Calculated density and mean nearest-neighbour distance for 11 crystals that contain gallium are tabulated here. Method: PBE, program: VASP 6.6.1. Unlike the other columns, the mean atomic mass needs no calculation: the formula fixes it.

```
crystal            mean atomic mass (u)  density (g/cm³)  mean nearest-neighbour distance (Å)
AlGaO3 (R3c)                       28.9             5.12                                 1.90
Ga3InO6 (Pc)                       42.0             6.63                                 1.99
GaIn2AsP2 (P4mm)                   72.7             5.54                                 2.58
AlGa6Sb2As5 (Cm)                   76.0             4.95                                 2.52
BaGaSnH (P3m1)                     81.7             5.50                                 2.23
Lu2Ga8Cu (P4/mmm)                  88.3             7.99                                 2.76
AlGa5Sb6 (P3m1)                    92.2             5.08                                 2.69
GaIn4SbAs4 (I4mm)                  95.0             6.38                                 2.75
AlGaInSb3 (P1)                     96.1             4.98                                 2.72
AlGa2Bi3 (P6_3mc)                 132.2             6.56                                 2.79
GaPb6Bi (R-3m)                    190.2            10.27                                 3.38
```

The mean nearest-neighbour distance is largest for GaPb6Bi and smallest for AlGaO3, at 3.38 Å and 1.90 Å. The mean atomic mass and the mean nearest-neighbour distance tend to rise together, with some exceptions. BaGaSnH and GaIn2AsP2 run against this: BaGaSnH has the higher mean atomic mass (81.7 u against 72.7 u), yet its mean nearest-neighbour distance is smaller, 2.23 Å against 2.58 Å.